# A comparison of crystals that contain molybdenum by volume per atom and elastic constant C12

This table contains 14 crystals that contain molybdenum together with their volume per atom and elastic constant C12. None of the values were taken from elsewhere, since I calculated all of them with EAM in LAMMPS.

\begin{tabular}{lrrr}
\hline
crystal & structure & volume per atom (Å³) & C12 (GPa) \\
\hline
ZrMo2 & cubic Laves & 18.1 & 167 \\
TaMo & CsCl type & 16.7 & 170 \\
ZrTaW2Mo4 & R-3m & 16.6 & 173 \\
AgPtMo6 & Pm-3 & 16.3 & 144 \\
AlPtMo6 & Pm-3 & 16.2 & 143 \\
TaW2Mo2 & I4/mmm & 16.2 & 190 \\
W3Mo & P4/mmm & 15.9 & 199 \\
CuPtMo6 & Pm-3 & 15.7 & 134 \\
Pt5Mo & P-62m & 15.4 & 228 \\
Pd5Mo & P-62m & 15.4 & 149 \\
FePt2Mo & P4/mmm & 14.3 & 128 \\
NiMo2 & I4/mcm & 14.2 & 187 \\
NiCuMo & P3m1 & 13.7 & 64 \\
Fe5Mo3 & Im-3m & 13.1 & 159 \\
\hline
\end{tabular}

I found the highest elastic constant C12 for Pt5Mo, at 228 GPa, while the lowest belongs to NiCuMo, at 64 GPa. Comparing the elastic constant C12 with the volume per atom, I did not see a consistent pattern in these crystals. Averaged over the 3 crystals that contain tungsten, the elastic constant C12 is 187 GPa. For the remaining crystals the average is 152 GPa.